Table of densities of states near the Fermi level for crystals of two elements

For 7 crystals of two elements I calculated the densities of states near the Fermi level with AM05, running the calculations in Quantum ESPRESSO 7.5. The results are in the table that follows. For the structures themselves I relied on a prior relaxation with PBEsol. The mean atomic mass is given by the formula and does not depend on the calculations.

| crystal | structure | DOS within 0.2 eV of the Fermi level (states/eV per atom) | mean atomic mass (u) |
|---|---|---|---|
| CrN | NiAs type | 0.71 | 33 |
| ScZn5 | P6/mmm | 0.36 | 62 |
| Cu3Ag2 | R-3m | 0.29 | 81 |
| CdAg3 | P6_3/mmc | 0.23 | 109 |
| PtMo | P4/mmm | 0.93 | 146 |
| Hg4Sb | R-3m | 0.37 | 185 |
| AuPb4 | Ccce | 0.50 | 205 |

In this table I see no clear relation between the mean atomic mass and the density of states near the Fermi level. The density of states near the Fermi level ranges from 0.23 states/eV per atom for CdAg3 to 0.93 states/eV per atom for PtMo.